For 9 crystals of three elements, the minimum optical phonon frequency and elastic constant C12 were calculated with LDA using Quantum ESPRESSO 7.5, and the results are collected in the following table.

```
crystal      structure  min. optical phonon at Γ (cm⁻¹)  C12 (GPa)
ZnHg2Te3         I-4m2                             22.1         30
InCuO2        P6_3/mmc                             36.8         79
Al2InAs3         I-4m2                             62.3         31
ZrSiO4        I4_1/amd                            123.5         74
ZrNbO4           P-4m2                            124.0        234
Ti3CdC           Pm-3m                            164.2         76
HfTi2C3         I4/mmm                            183.0        166
NbRuSi    half-Heusler                            206.1        178
ScNiAs    half-Heusler                            224.4         91
```

The elastic constant C12 and the minimum optical phonon frequency tend to rise together: most crystals with a higher elastic constant C12 also have a higher minimum optical phonon frequency. Not every pair follows this rule. With 234 GPa against 91 GPa, ZrNbO4 has a higher elastic constant C12 than ScNiAs, but its minimum optical phonon frequency is lower: 124.0 cm⁻¹ compared with 224.4 cm⁻¹.

Likewise, InCuO2 has a higher elastic constant C12 than ZrSiO4 (79 GPa and 74 GPa, respectively), and yet its minimum optical phonon frequency is lower, with 36.8 cm⁻¹ compared with 123.5 cm⁻¹. The values of elastic constant C12 span the interval between ZnHg2Te3, at 30 GPa, and ZrNbO4, at 234 GPa.